The following table gives the maximum zone-centre phonon frequency without LO shift and mean nearest-neighbour distance of 11 crystals of space group I4/mmm. The values are results of r2SCAN calculations carried out in the unnamed plane-wave code.

```
crystal	max. phonon at Γ, no LO shift (cm⁻¹)	mean nearest-neighbour distance (Å)
Ba2SiO4	696.8	2.07
Sc4AlN5	792.3	2.14
Sc4GaN5	723.9	2.18
Ba2SnO4	605.0	2.23
Sc4InN5	648.5	2.24
Zn2Sn3S5	311.2	2.49
Al6CuPt2	315.3	2.52
ThRh2Si2	398.4	2.57
TaAl2Ni	328.8	2.66
NbPt2	170.9	2.75
Na4LiBr5	240.7	2.87
```

Sorting the table by mean nearest-neighbour distance shows the maximum zone-centre phonon frequency without LO shift decreasing for the most part. The tendency fails for ThRh2Si2 relative to Zn2Sn3S5: the mean nearest-neighbour distance is larger for ThRh2Si2 (2.57 Å, as against 2.49 Å), whereas the maximum zone-centre phonon frequency without LO shift is higher (398.4 cm⁻¹, as against 311.2 cm⁻¹).